### Calculated values of maximum atomic spin moment and gap between filled and empty levels for point defects in crystals that contain oxygen

The table below lists the maximum atomic spin moment and gap between filled and empty levels of 7 point defects in crystals that contain oxygen. I calculated all values with HSE06+D4 in the unnamed plane-wave code. Before these calculations, I relaxed the crystal structures with PBE.

```
crystal    crystal structure                                      defect  max. spin moment of an atom (μB)  gap between filled and empty levels (eV)
Na6CuAuO4               Cmmm                Cu vacancy, cell of 47 atoms                             0.488                                     0.691
Mg2SiO4               spinel                Mg vacancy, cell of 55 atoms                             0.223                                     0.000
Mg3Zn2O5                R-3m  Mg vacancy (site 2 of 2), cell of 39 atoms                             0.322                                     0.000
La2O3                  P-3m1                                     11.1% P                             0.517                                     0.000
GaInO3                   R-3                   N-doped, cell of 40 atoms                             0.630                                     2.362
Zn3CdO4                   Cm  Cd vacancy (site 2 of 2), cell of 31 atoms                             0.601                                     0.247
MgZn3O4                   Cm                  Cu-doped, cell of 32 atoms                             0.776                                     2.637
```

On the whole, the gap between filled and empty levels is larger where the maximum atomic spin moment is larger, though not in every case. La2O3 with 11.1% P and the Cu vacancy in Na6CuAuO4 go against this: with 0.517 μB against 0.488 μB, La2O3 with 11.1% P has the larger maximum atomic spin moment, while its gap between filled and empty levels (0.000 eV) is smaller than that of the Cu vacancy in Na6CuAuO4 (0.691 eV).